# Band gaps of crystals that contain phosphorus

The table below lists the band gaps of 17 crystals that contain phosphorus, calculated with r2SCAN+D3(BJ) in GPAW. Structure relaxation had been done in advance, with PBE. The column for mean atomic mass came from the formula alone, not from the calculations.

```
crystal	band gap (eV)	mean atomic mass (u)
Al2PN (P3m1)	0.00	24.74
Si3P4 (I-43d)	0.00	29.74
Ga4Sb4As3P5 (Cm)	0.00	71.60
AlIn5P2N4 (Cm)	0.00	59.92
In2PN (P3m1)	0.00	68.66
Al2GaP2N (I-4m2)	0.79	33.27
AlIn2As2P (I-4m2)	0.91	72.91
AlP (R-3m)	0.92	28.98
Al5Sb2As2P (Imm2)	0.92	55.92
Al2SbP (P-4m2)	0.95	51.67
Ga6AsP5 (P3m1)	1.33	54.01
AlInAsP (Pmm2)	1.38	61.92
Al3GaAs2P2 (Fmm2)	1.61	45.31
Al2GaAsP2 (Imm2)	1.81	43.43
AlGa3P4 (Amm2)	1.91	45.01
AlGa4P5 (Imm2)	1.93	46.07
AlP (zinc blende)	1.97	28.98
```

The band gap did not follow the mean atomic mass in any clear way here. Taking only the 4 crystals that contain nitrogen gave a mean band gap of 0.20 eV. The other crystals averaged 1.20 eV. With almost equal mean atomic masses (71.60 u and 72.91 u), Ga4Sb4As3P5 and AlIn2As2P still came out with clearly different band gaps, 0.00 eV and 0.91 eV.